The table lists the band gaps of 11 crystals that contain zinc, calculated with LAK in VASP. All structures used here had previously been relaxed with LDA. The mean atomic mass comes from the formula, not from the calculations.

| crystal | structure | mean atomic mass (u) | band gap (eV) |
|---|---|---|---|
| Li4Zn4AsP3 | P-43m | 38.1 | 1.65 |
| MgZn3O4 | P3m1 | 35.6 | 1.96 |
| Zn5HgS6 | P3m1 | 60.0 | 1.90 |
| Li2Zn2AsP | P-4m2 | 41.8 | 1.57 |
| Li4Zn4As3P | P-43m | 45.4 | 1.64 |
| Zn5CdTe3S3 | P3m1 | 76.5 | 0.46 |
| V2ZnCdO7 | C2 | 35.6 | 2.81 |
| Mn6ZnGeC2 | P4/mmm | 49.2 | 0.00 |
| Zn2TeSe | P3m1 | 84.3 | 1.43 |
| Zn5HgSe6 | P3m1 | 83.4 | 1.32 |
| LiZnP | half-Heusler | 34.4 | 1.94 |

As a tendency, crystals whose mean atomic mass is higher have a smaller band gap. An exception is Zn5HgS6: its mean atomic mass is higher than that of Li2Zn2AsP (60.0 u against 41.8 u), yet its band gap is larger (1.90 eV against 1.57 eV).